## Table of surface energy and mean nearest-neighbour distance for films that contain aluminium

For 9 films that contain aluminium, the surface energy and mean nearest-neighbour distance were calculated with SevenNet-l3i5. The program used was SevenNet. The table below shows the results.

| crystal | crystal structure | film | surface energy (J/m²) | mean nearest-neighbour distance (Å) |
|---|---|---|---|---|
| Al2Au(110) | antifluorite | 10.7 Å | 1.0 | 2.6033 |
| MnAlCo2(110) | Heusler | 9.9 Å | 2.0 | 2.4299 |
| AlPt(110) | CsCl type | 13.0 Å | 0.8 | 2.6080 |
| GaAlSb2(11-20) | R3m | 6.6 Å | 0.4 | 2.6503 |
| AlB2(10-11) | P6/mmm | 6.1 Å | 1.5 | 1.9047 |
| LaYAl6(11-20) | P-6m2 | 16.1 Å | 0.8 | 2.8513 |
| AlAg(11-20) | WC type | 5.8 Å | 0.9 | 2.6665 |
| AlN(110) | zinc blende | 7.8 Å | 2.2 | 1.8533 |
| Al2NiRu(110) | P4/mmm | 10.5 Å | 1.8 | 2.4954 |

As a rule of thumb for this table, the higher the surface energy, the smaller the mean nearest-neighbour distance. Not every pair of crystals follows it. Compare LaYAl6(11-20) and GaAlSb2(11-20). LaYAl6(11-20) has the higher surface energy, 0.8 J/m² against 0.4 J/m². Its mean nearest-neighbour distance, however, is larger: 2.8513 Å against 2.6503 Å. Of all crystals in the table, AlN(110) has the highest surface energy and GaAlSb2(11-20) the lowest.